### Calculated work function, density of states near the Fermi level and net spin moment per atom for films with (010) faces

Here are 7 films with (010) faces with their work function, density of states near the Fermi level and net spin moment per atom. Every value comes from a PBEsol calculation in GPAW.

| crystal | crystal structure | film | work function (eV) | DOS within 0.2 eV of the Fermi level (states/eV per atom) | net moment per atom (μB) |
|---|---|---|---|---|---|
| NaMnH4(010) | Cmmm | 13.5 Å | 4.6 | 0.2 | 0.5 |
| TaWMo3C5(010) | – | 14 Å, Ta at the surface | 4.4 | 0.3 | 0.1 |
| Fe2Sb3P(010) | – | 13 Å, P at the surface | 4.7 | 0.6 | 0.2 |
| MnFeB2(010) | Pmc2_1 | 8.1 Å | 4.9 | 0.6 | 0.8 |
| Fe2SiGe(010) | Pmn2_1 | 11.0 Å | 4.8 | 0.7 | 0.8 |
| FeCo(010) | Cmmm | 11.9 Å | 5.1 | 1.0 | 2.2 |
| Ni2Pd(010) | Immm | 7.0 Å | 5.0 | 1.7 | 0.6 |

As the density of states near the Fermi level goes up, the work function mostly goes up with it. Take TaWMo3C5(010) and NaMnH4(010): the density of states near the Fermi level is higher for TaWMo3C5(010) (0.3 states/eV per atom against 0.2 states/eV per atom), but the work function is smaller (4.4 eV against 4.6 eV). For the 4 crystals that contain iron, the mean work function comes to 4.9 eV. The others average 4.7 eV.